I calculated the density, band gap and volume per atom of 7 crystals of space group Pa-3 with AM05. The program used was SIESTA. The results are collected in the table. Unlike the other values, the mean atomic mass is not a result of the calculations. It is taken from the formula.

| crystal | mean atomic mass (u) | density (g/cm³) | band gap (eV) | volume per atom (Å³) |
|---|---|---|---|---|
| MnS2 | 39.7 | 4.9 | 0.0 | 13.452 |
| NiS2 | 40.9 | 4.8 | 0.0 | 14.072 |
| RuTe2 | 118.8 | 9.0 | 0.0 | 21.966 |
| NbAs2 | 80.9 | 6.4 | 0.0 | 20.932 |
| ZnO2 | 32.5 | 5.6 | 2.3 | 9.676 |
| RuS2 | 55.1 | 6.3 | 0.5 | 14.576 |
| AlAs | 51.0 | 4.0 | 0.3 | 21.296 |

Among these crystals, the volume per atom is largest for RuTe2, with 21.966 Å³. It is smallest for ZnO2, with 9.676 Å³. Crystals with a larger volume per atom tend to have a higher mean atomic mass as well. This is a general trend and not a strict rule. One exception can be seen when AlAs is compared with NbAs2. AlAs has the larger volume per atom, 21.296 Å³ against 20.932 Å³. But its mean atomic mass is lower, 51.0 u against 80.9 u. I split the table into two groups. The 3 crystals that contain sulfur have a mean volume per atom of 14.033 Å³. For the rest, the mean is 18.468 Å³.